We calculate the density of states near the Fermi level and work function of 6 films that contain niobium with LDA, running VASP, and collect the results in this table. All structures use geometries that PBEsol relaxed beforehand.

```
crystal        crystal structure                     film  DOS within 0.2 eV of the Fermi level (states/eV per atom)  work function (eV)
TaNbN2(10-10)                  –   10 Å, N at the surface                                                       0.41                 4.5
NbPS(001)                   Immm                    5.9 Å                                                       0.50                 5.2
TaNb3N4(100)                Imm2                    7.3 Å                                                       0.56                 4.4
TaNbAsP(010)                Imm2                   10.2 Å                                                       0.57                 4.9
NbWSi(001)                     –  10 Å, Si at the surface                                                       0.64                 4.7
TiNbRu2(110)             Heusler                    8.7 Å                                                       0.73                 4.7
```

NbPS(001) has the largest work function in the table, at 5.2 eV, and TaNb3N4(100) has the smallest, at 4.4 eV. In these data, the work function does not follow the density of states near the Fermi level in any clear way. The 3 crystals that contain tantalum have a mean work function of 4.6 eV. The others average 4.9 eV.